Using VASP and the PBE method, we computed the entropy at 298 K, mean nearest-neighbour distance, shear modulus and effective hole mass for 10 crystals with the zinc-blende structure, and the table gathers them in one place.

| crystal | entropy at 298 K (J/(K·mol of atoms)) | mean nearest-neighbour distance (Å) | shear modulus (GPa) | hole mass (mₑ) |
|---|---|---|---|---|
| ZnO | 23 | 2.0043 | 40.7 | 0.34 |
| BN | 3 | 1.5699 | 383.2 | 0.52 |
| SiC | 9 | 1.8963 | 186.9 | 0.49 |
| CdS | 37 | 2.5687 | 17.4 | 0.29 |
| AlN | 10 | 1.9057 | 120.7 | 0.65 |
| BeS | 15 | 2.1115 | 66.3 | 0.47 |
| BP | 10 | 1.9686 | 162.6 | 0.28 |
| BAs | 16 | 2.0856 | 124.9 | 0.23 |
| AlP | 21 | 2.3839 | 47.1 | 0.35 |
| InP | 33 | 2.5802 | 31.3 | 0.09 |

There is a general tendency in the table for a higher shear modulus to go along with a lower entropy at 298 K. One exception is BAs. Its shear modulus of 124.9 GPa is higher than the 120.7 GPa of AlN, but its entropy at 298 K, at 16 J/(K·mol of atoms), is higher than that of AlN, at 10 J/(K·mol of atoms). No crystal here exceeds BN in shear modulus, which reaches 383.2 GPa, and none falls below CdS, at 17.4 GPa.